Each row of the table is one of 8 crystals of three elements, and the columns give the elastic constant C11, Young's modulus, density and mean nearest-neighbour distance. All values come from calculations with PET-MAD-S 1.6, run in UPET.

| crystal | structure | C11 (GPa) | Young's modulus (GPa) | density (g/cm³) | mean nearest-neighbour distance (Å) |
|---|---|---|---|---|---|
| Na2HCl | R-3m | 41 | 34.4 | 1.9 | 2.601 |
| Be4CdS5 | R3m | 145 | 120.0 | 3.1 | 2.135 |
| Sr3Sc2S6 | I4/mmm | 85 | 57.3 | 3.2 | 2.580 |
| BaLaCd4 | F-43m | 80 | 58.0 | 7.3 | 3.237 |
| Hg4Se3S | P3m1 | 67 | 39.5 | 7.7 | 2.641 |
| Zr2HfN3 | I4/mmm | 381 | 332.2 | 9.3 | 2.260 |
| Hg2SeS | R-3m | 89 | 42.5 | 9.4 | 2.809 |
| PtSbAs | P2_13 | 218 | 161.9 | 10.5 | 2.578 |

- The elastic constant C11 and the Young's modulus tend to go together in this table: a higher elastic constant C11 usually comes with a higher Young's modulus.
- Compare Hg2SeS with BaLaCd4. Although Hg2SeS has the higher elastic constant C11 (89 GPa, against 80 GPa for BaLaCd4), its Young's modulus of 42.5 GPa is lower than the 58.0 GPa of BaLaCd4.
- The highest elastic constant C11 in the table belongs to Zr2HfN3, at 381 GPa. The lowest belongs to Na2HCl, at 41 GPa.